Volume per atom and longitudinal speed of sound of crystals that contain platinum

Below are the calculated volume per atom and longitudinal speed of sound of 8 crystals that contain platinum. The calculations used PW91 as implemented in SIESTA.

```
crystal               volume per atom (Å³)  longitudinal speed of sound (km/s)
Cu3Pt (Cu3Au type)                  12.938                               4.293
LiPt3 (Cu3Au type)                  14.606                               4.151
ZnPt3 (Cu3Au type)                  15.192                               4.079
AgPt3 (Cu3Au type)                  16.037                               3.899
Ti2Pt2SiGe (P-4m2)                  17.590                               5.219
Pt3Pb (Cu3Au type)                  17.870                               3.535
Ga2Pt (antifluorite)                18.306                               3.620
LaZnPt2 (P4/mmm)                    19.661                               3.433
```

Crystals with a higher longitudinal speed of sound tend to have a smaller volume per atom, though not in every case. The tendency does not hold for Ti2Pt2SiGe and LiPt3. Although the longitudinal speed of sound of Ti2Pt2SiGe is higher (5.219 km/s compared with 4.151 km/s), its volume per atom of 17.590 Å³ is larger than the 14.606 Å³ of LiPt3. It is worth remembering that PW91 usually overestimates volumes slightly, and the densities therefore come out slightly low.